## Table of mean nearest-neighbour distance, Fermi velocity and formation energy for crystals that contain hydrogen

The following table holds calculated values. It gives the mean nearest-neighbour distance, Fermi velocity and formation energy for 7 crystals that contain hydrogen. The calculations used PBE in the unnamed code. Mean atomic mass comes directly from the formula. The calculations do not produce it.

```
crystal	structure	mean atomic mass (u)	mean nearest-neighbour distance (Å)	mean Fermi velocity (×10⁵ m/s)	formation energy (eV/atom)
YHF	half-Heusler	36	2.3483	4.275	-1.9363
ScHF	half-Heusler	22	2.2060	2.863	-1.7942
InHF	half-Heusler	45	2.4264	3.234	-0.6591
TiH2	fluorite	17	1.9151	1.895	-0.4917
V2H	C2/m	34	1.7931	3.345	-0.1457
Ta2H	C2/m	121	1.9321	5.369	-0.0885
Cu2H	C2/m	43	1.9081	9.084	0.1287
```

- As a rule, a higher Fermi velocity goes with a higher mean atomic mass in this table.
- YHF and InHF go against this tendency. The Fermi velocity of YHF is higher, at 4.275 ×10⁵ m/s against 3.234 ×10⁵ m/s. Yet its mean atomic mass is lower, at 36 u against 45 u.
- The highest Fermi velocity belongs to Cu2H. The lowest Fermi velocity belongs to TiH2.